The volumes per atom shown here were obtained from PBEsol calculations in the unnamed plane-wave code for 14 crystals with the rock-salt structure. No calculation was needed for the mean atomic mass, as it was obtained from the formula of each crystal.

```
crystal  volume per atom (Å³)  mean atomic mass (u)
TaN                     10.47                 97.48
AgI                     26.81                117.39
MoSe                    17.07                 87.46
ZnO                      9.70                 40.69
CoO                      9.07                 37.47
AlAs                    18.04                 50.95
TaSb                    21.82                151.35
ZnS                     15.80                 48.72
MnS                     14.85                 43.50
ZrB                     14.37                 51.02
ZnSe                    18.31                 72.18
NiSi                    12.84                 43.39
SbN                     14.92                 67.88
TaAs                    17.63                127.94
```

Crystals with a larger volume per atom tended to have a higher mean atomic mass as well. The trend was broken by AlAs and TaN: although the volume per atom of AlAs (18.04 Å³) was larger than that of TaN (10.47 Å³), its mean atomic mass (50.95 u) was lower than that of TaN (97.48 u).

The volume per atom increased steadily along the series ZnO 9.70 Å³, ZnS 15.80 Å³, ZnSe 18.31 Å³, in which one element moved down its group. AgI had the largest volume per atom of all the crystals, 26.81 Å³, whereas the volume per atom of CoO was the smallest, 9.07 Å³.